Crystals that contain oxygen, calculated mean nearest-neighbour distance, density of states near the Fermi level and Young's modulus

The table lists the mean nearest-neighbour distance, density of states near the Fermi level and Young's modulus of 6 crystals that contain oxygen, as calculated with rev-vdW-DF2 in CP2K.

```
crystal         structure  mean nearest-neighbour distance (Å)  DOS within 0.2 eV of the Fermi level (states/eV per atom)  Young's modulus (GPa)
SrGeO3   cubic perovskite                                2.094                                                       0.14                    282
BaGeO3   cubic perovskite                                2.164                                                       0.23                    256
CdO             rock salt                                2.381                                                       0.27                    126
WO2                rutile                                1.967                                                       0.30                    389
IrO2               rutile                                1.963                                                       0.48                    282
WO2              fluorite                                2.125                                                       1.51                    163
```

When the crystals are compared by Young's modulus, those with the higher values are mostly found to have a smaller mean nearest-neighbour distance. An exception is found for BaGeO3 and WO2 (fluorite): the Young's modulus of BaGeO3 is higher (256 GPa against 163 GPa), yet its mean nearest-neighbour distance is larger (2.164 Å against 2.125 Å).